For 12 films with (11-20) faces that contain carbon, the table lists electron affinity and ionisation energy as calculated at the LDA level in CP2K. The crystal structures were relaxed beforehand with PBE.

| crystal | crystal structure | film | electron affinity (eV) | ionisation energy (eV) |
|---|---|---|---|---|
| Ge3C(11-20) | P3m1 | 7.3 Å | 4.2 | 4.348 |
| Si3PbC4(11-20) | P3m1 | 8.1 Å | 4.2 | 4.445 |
| SiPbC2(11-20) | P3m1 | 5.1 Å | 4.6 | 4.662 |
| VSiC2(11-20) | P3m1 | 7.8 Å | 4.6 | 4.668 |
| Si3C(11-20) | P3m1 | 3.4 Å | 4.6 | 4.765 |
| Al2CS(11-20) | R3m | 13.8 Å | 4.0 | 4.771 |
| Al2TeC(11-20) | – | 7 Å, Te at the surface | 4.0 | 4.798 |
| Si2GeC(11-20) | P3m1 | 3.5 Å | 4.3 | 4.972 |
| Al4TeSeC2(11-20) | – | 7 Å, Se at the surface | 4.1 | 5.000 |
| Al4TeC2S(11-20) | – | 7 Å, S at the surface | 4.1 | 5.138 |
| Si3SnC4(11-20) | P3m1 | 6.4 Å | 4.7 | 5.375 |
| In2CS(11-20) | R3m | 3.8 Å | 4.5 | 5.440 |

Sorting by electron affinity does not bring the ionisation energy into any clear order. I find the largest value of ionisation energy for In2CS(11-20), 5.440 eV, and the smallest for Ge3C(11-20), 4.348 eV. Averaged over the 3 crystals that contain sulfur, the ionisation energy is 5.116 eV. For the rest it is 4.781 eV.